Crystals of space group P-6m2 that contain germanium: elastic constant C13, volume per atom and transverse speed of sound

Listed below are elastic constant C13, volume per atom and transverse speed of sound of 20 crystals of space group P-6m2 that contain germanium. Every value was calculated with PET-OMat-S using UPET.

| crystal | C13 (GPa) | volume per atom (Å³) | transverse speed of sound (km/s) |
|---|---|---|---|
| SrMgGe | 23 | 28.53 | 2.240 |
| SrCdGe | 23 | 28.35 | 2.034 |
| LaCdGe | 29 | 26.14 | 2.313 |
| LaInGe | 38 | 26.71 | 1.828 |
| Ge3C | 44 | 18.11 | 2.811 |
| Cd3Ge3B2C2 | 48 | 15.95 | 1.843 |
| Ti4SiGe | 53 | 15.47 | 3.767 |
| Fe3Ge2 | 55 | 13.68 | 2.864 |
| Zn3Ge3B2C2 | 67 | 13.27 | 2.647 |
| MgNi4Ge | 69 | 12.12 | 2.253 |
| CdNi4Ge | 73 | 12.86 | 1.688 |
| CdNi2Ag2Ge | 76 | 15.40 | 1.829 |
| InNi4Ge | 79 | 12.94 | 1.886 |
| Ni3Ge2 | 94 | 13.16 | 2.478 |
| CdNi2Au2Ge | 99 | 15.51 | 1.220 |
| HfCo6Si3Ge3 | 100 | 12.56 | 3.589 |
| Co3Ge2 | 103 | 13.01 | 2.657 |
| TiCo6Si2Ge4 | 104 | 12.55 | 3.754 |
| NbCo6Si2Ge4 | 106 | 12.65 | 3.635 |
| Co3SiGe | 114 | 12.53 | 2.768 |

With 28.53 Å³, SrMgGe has the largest volume per atom in the table, while MgNi4Ge has the smallest, 12.12 Å³. Crystals with a higher elastic constant C13 mostly have a smaller volume per atom, though not without exceptions. Compare Co3Ge2 with MgNi4Ge: Co3Ge2 has the higher elastic constant C13, 103 GPa against 69 GPa, and still its volume per atom (13.01 Å³) is larger than that of MgNi4Ge (12.12 Å³). The 5 crystals that contain cobalt have a mean volume per atom of 12.66 Å³, the others one of 17.88 Å³.